What follows is a table of surface energy and mean nearest-neighbour distance for 20 films with (11-20) faces, computed with MACE-MPA-0 in MACE 0.3.16.

```
crystal            crystal structure    film  surface energy (J/m²)  mean nearest-neighbour distance (Å)
ZnCuTeS(11-20)                   R3m   7.6 Å                   0.32                               2.3519
Al4GaSb5(11-20)                  R3m   6.5 Å                   0.48                               2.6555
Mg2SeS(11-20)                   R-3m   3.8 Å                   0.49                               2.4451
AlGaInAs3(11-20)                P3m1   8.3 Å                   0.50                               2.4946
In2NiCu2Au(11-20)               P3m1   4.4 Å                   0.67                               2.6041
Al2CS(11-20)                     R3m   5.1 Å                   0.74                               1.9065
Ga2O3(11-20)                     R-3  10.2 Å                   0.87                               1.8522
ZnSiN2(11-20)                    R3m   6.1 Å                   1.01                               1.7589
GaInN2(11-20)                   P3m1   8.4 Å                   1.19                               1.9768
Al3Rh(11-20)                   P-6m2   5.8 Å                   1.30                               2.4938
ScInO3(11-20)                    R3c  10.9 Å                   1.32                               2.0715
Al2O3(11-20)                     R3m   4.5 Å                   1.35                               1.7783
Hf4BiAsP2(11-20)               P-6m2   9.3 Å                   1.47                               2.5851
AlGaO3(11-20)                    R-3   7.4 Å                   1.52                               1.8531
InAlN2(11-20)                   R-3m   7.6 Å                   1.52                               2.0599
TaSiC2(11-20)                   P3m1   9.6 Å                   1.64                               1.8996
NiPd(11-20)                     R-3m   5.4 Å                   1.67                               2.4919
CoCu(11-20)                  WC type   3.7 Å                   1.92                               2.3740
WN(11-20)                    WC type   5.7 Å                   2.11                               2.0581
MoP(11-20)                   WC type   6.5 Å                   2.29                               2.3976
```

For ZnSiN2(11-20) the mean nearest-neighbour distance is 1.7589 Å, the smallest in the set, whereas Al4GaSb5(11-20) reaches 2.6555 Å, the largest. Mean nearest-neighbour distance and surface energy show no clear relation here. Al2CS(11-20) and TaSiC2(11-20) have nearly the same mean nearest-neighbour distance (1.9065 Å and 1.8996 Å), yet their surface energy differs clearly, 0.74 J/m² against 1.64 J/m².